**Calculated density, formation energy and volume per atom of crystals that contain scandium**

The table lists density, formation energy and volume per atom for 11 crystals that contain scandium, calculated with PET-OMat-S+D3(BJ) in UPET. Unlike the other columns, the mean atomic mass follows from the formula alone.

```
crystal      structure  density (g/cm³)  formation energy (eV/atom)  mean atomic mass (u)  volume per atom (Å³)
YScInN3           Cmmm            6.253                     -1.2552                    48                  12.9
ScSb3Te4Se2        R3m            6.133                     -0.4259                   108                  29.2
Sc3In2N5          Immm            6.104                     -1.2012                    43                  11.8
Sc2AlInN4         Pmm2            5.465                     -1.2697                    36                  10.9
ScNbSi2         Pmn2_1            5.029                     -0.7949                    49                  16.0
Y2Sc3AlN6           C2            4.925                     -1.8178                    35                  11.9
YScAl2N4          Pmm2            4.756                     -1.5401                    30                  10.6
YSc5N6          P4/mmm            4.662                     -2.0609                    33                  11.8
ScN           P6_3/mmc            3.684                     -1.9778                    29                  13.3
Li2Sc2TeSe3        R3m            3.643                     -1.2175                    59                  26.7
YScCl6              R3            2.590                     -2.5079                    43                  27.8
```

Crystals whose formation energy is higher tend to have a higher mean atomic mass as well. One case against the tendency is YScAl2N4 versus YScCl6: formation energy -1.5401 eV/atom against -2.5079 eV/atom, but mean atomic mass 30 u against 43 u, so the mean atomic mass of YScAl2N4 is lower. Mean formation energy: -1.8364 eV/atom for the 5 crystals that contain yttrium, -1.1478 eV/atom for the others.